Below are 11 crystals of space group C2/m. For each one, the table gives volume per atom and density. The values come from PBEsol calculations in the unnamed plane-wave code.

| crystal | volume per atom (Å³) | density (g/cm³) |
|---|---|---|
| Ti3O5 | 10.63 | 4.4 |
| Mg2C3 | 10.79 | 2.6 |
| Sc2Si2O7 | 11.45 | 3.4 |
| Ag | 17.06 | 10.5 |
| SbS2NF6 | 17.67 | 3.0 |
| NbAs2 | 17.70 | 7.6 |
| MoS2 | 17.86 | 5.0 |
| HgC2S2N2 | 20.54 | 3.7 |
| SiAs | 22.32 | 3.8 |
| AlCl3 | 24.19 | 2.3 |
| Pb | 30.05 | 11.4 |

Is density related to volume per atom in this table? Not in any clear way. To get the density, divide the mean atomic mass by the volume per atom. In u and Å³, the result times 1.6605 is the density in g/cm³.

The volume per atom of SbS2NF6 is 17.67 Å³. For NbAs2, it is 17.70 Å³, nearly the same. But the density values are 3.0 g/cm³ and 7.6 g/cm³. The density ranges from 2.3 g/cm³ for AlCl3 to 11.4 g/cm³ for Pb.